Computed formation energy and volume per atom of crystals that contain platinum

The table below lists the formation energy and volume per atom of 12 crystals that contain platinum, calculated with r2SCAN+D3(BJ) in GPAW 26.7.0. The mean atomic mass follows from the formula alone and was not calculated.

```
crystal      structure  mean atomic mass (u)  formation energy (eV/atom)  volume per atom (Å³)
VPt2Te3Se3        P3m1                   118                       -0.49                  22.8
PtW2MoTe8           Pm                   140                       -0.15                  25.7
PtSnTe2S2         P2/m                   106                       -0.43                  25.6
HfPtSe3S          P3m1                   107                       -1.08                  22.8
NbPt2Te3Se3       P3m1                   123                       -0.49                  23.8
HfPt3Te4Se4       P3m1                   133                       -0.57                  24.6
PtSnSe4          P-3m1                   105                       -0.43                  23.7
PtTeSe            P3m1                   134                       -0.42                  22.3
TaPt2Te3Se3       P3m1                   132                       -0.46                  24.1
Zr2PtS6          P-31m                    63                       -1.34                  21.8
TaPtTe4           P2/m                   148                       -0.30                  27.3
TiPtSe3S          P3m1                    85                       -0.92                  21.2
```

There is a general tendency for the volume per atom to be larger in crystals whose mean atomic mass is higher, with some departures. One departure from the trend: PtTeSe has a higher mean atomic mass than PtSnTe2S2 (134 u versus 106 u), while its volume per atom is smaller (22.3 Å³ versus 25.6 Å³).